**Computed extinction coefficient at 589 nm, mean nearest-neighbour distance and density of states near the Fermi level of crystals of two elements**

I calculated extinction coefficient at 589 nm, mean nearest-neighbour distance and density of states near the Fermi level for 7 crystals of two elements with r2SCAN+rVV10, using VASP. The results are collected in the table below.

```
crystal,extinction coefficient at 589 nm,mean nearest-neighbour distance (Å),DOS within 0.2 eV of the Fermi level (states/eV per atom)
NbPt (CsCl type),3.30,2.7942,1.4
TaPt (CsCl type),3.58,2.7919,1.3
Se2C (CdI2 type),3.07,2.2516,0.6
Se2C (P6_3/mmc),2.00,2.3039,0.6
TiIr (CsCl type),1.92,2.6841,1.7
VPt (CsCl type),3.47,2.6911,1.3
V2O3 (R-3c),0.64,1.9675,0.5
```

Sorting by mean nearest-neighbour distance shows a tendency: the crystals with a larger mean nearest-neighbour distance mostly have a higher extinction coefficient at 589 nm. This does not hold for TiIr and Se2C (CdI2 type). Although TiIr has the larger mean nearest-neighbour distance (2.6841 Å against 2.2516 Å), its extinction coefficient at 589 nm of 1.92 is lower than that of Se2C (CdI2 type), 3.07.

Down the group, the extinction coefficient at 589 nm does not move steadily in either direction: VPt 3.47, NbPt 3.30, TaPt 3.58. Although the mean nearest-neighbour distance of TiIr (2.6841 Å) is close to that of VPt (2.6911 Å), their extinction coefficients at 589 nm differ clearly, at 1.92 and 3.47. Of all the crystals, TaPt has the highest extinction coefficient at 589 nm, at 3.58, and V2O3 has the lowest, at 0.64.